Listed here are 8 point defects in crystals that contain silver with their outward shift of the neighbours and maximum atomic spin moment, as calculated with PBEsol in VASP.

| crystal | crystal structure | defect | mean outward shift of neighbours (Å) | max. spin moment of an atom (μB) |
|---|---|---|---|---|
| LiTa2AgO6 | R3 | Ag vacancy, cell of 39 atoms | −0.015 | 0.159 |
| AgAuF4 | I4/mcm | F vacancy, cell of 23 atoms | −0.063 | 0.427 |
| Eu2CuAgP2 | P-6m2 | Cu vacancy, cell of 23 atoms | 0.067 | 6.532 |
| CoAgO2 | R-3m | Ag vacancy, cell of 27 atoms | 0.045 | 0.128 |
| AgPS3 | C2/m | S-on-Ag antisite, cell of 30 atoms | 0.146 | 0.185 |
| Eu2Ag2AsP | P-6m2 | P-on-As antisite, cell of 24 atoms | −0.069 | 6.576 |
| LiAgCl2 | R-3m | Cl vacancy, cell of 27 atoms | −0.272 | 0.108 |
| GaInAg2Se4 | C2 | Se-on-In antisite, +2.4% biaxial strain in the (110) plane, cell of 32 atoms | 0.086 | 0.171 |

Knowing the outward shift of the neighbours of a crystal in this table tells little about its maximum atomic spin moment. Of the crystals listed, the S-on-Ag antisite in AgPS3 has the largest outward shift of the neighbours, 0.146 Å, and the Cl vacancy in LiAgCl2 the smallest, −0.272 Å.